Calculations with PBE in the unnamed plane-wave code gave the effective hole mass, volume per atom, Young's modulus and bulk modulus shown here for 6 crystals of space group P2_1/c.

| crystal | hole mass (mₑ) | volume per atom (Å³) | Young's modulus (GPa) | bulk modulus (GPa) |
|---|---|---|---|---|
| LaScAl2O6 | 2.491 | 12.3 | 117.00 | 113.5 |
| HfO2 | 2.481 | 11.8 | 245.72 | 198.2 |
| HfGeO4 | 1.961 | 11.3 | 268.83 | 201.5 |
| ScAl2GaO6 | 1.341 | 10.1 | 115.43 | 165.8 |
| ScAl2InO6 | 1.259 | 11.3 | 159.70 | 130.2 |
| LuScAl2O6 | 1.257 | 11.3 | 172.63 | 145.7 |

LaScAl2O6 has the lowest bulk modulus in the table, at 113.5 GPa. The highest bulk modulus, 201.5 GPa, is found for HfGeO4. A higher bulk modulus mostly goes with a higher Young's modulus in this set. The tendency does not hold in every case. Compare ScAl2GaO6 and ScAl2InO6: the former has the higher bulk modulus (165.8 GPa against 130.2 GPa), but its Young's modulus is lower (115.43 GPa against 159.70 GPa).

Volumes from PBE tend to be slightly larger than measured ones, so the densities are slightly too low.